**Overview of point defects in crystals that contain nitrogen with calculated density of states near the Fermi level and defect formation energy**

This table gives calculated values, not measured ones: the density of states near the Fermi level and defect formation energy of 8 point defects in crystals that contain nitrogen, obtained with PBEsol in Quantum ESPRESSO.

| crystal | crystal structure | defect | DOS within 0.4 eV of the Fermi level (states/eV per atom) | defect formation energy (eV) |
|---|---|---|---|---|
| Zr3N2 | R-3c | Zr interstitial, cell of 31 atoms | 0.48 | 6.85 |
| HfTiN2 | P4/mmm | Hf-on-Ti antisite, cell of 32 atoms | 0.36 | -0.12 |
| WN | NiAs type | N vacancy, cell of 35 atoms | 0.39 | 0.71 |
| In2AsN | P-4m2 | As interstitial, cell of 33 atoms | 0.11 | 0.80 |
| ZrHf2CN2 | Imm2 | C vacancy, cell of 29 atoms | 0.27 | 1.83 |
| TaWN2 | Imm2 | Ta vacancy, cell of 31 atoms | 0.23 | 0.24 |
| Ga6AsN5 | P3m1 | N vacancy (site 4 of 5), cell of 35 atoms | 0.18 | 3.62 |
| Zr4C3N | Pm-3m | C vacancy, cell of 31 atoms | 0.23 | 1.21 |

The Zr interstitial in Zr3N2 has the highest density of states near the Fermi level in the table, at 0.48 states/eV per atom, and the As interstitial in In2AsN the lowest, at 0.11 states/eV per atom. We find no clear link between the defect formation energy and the density of states near the Fermi level in this set.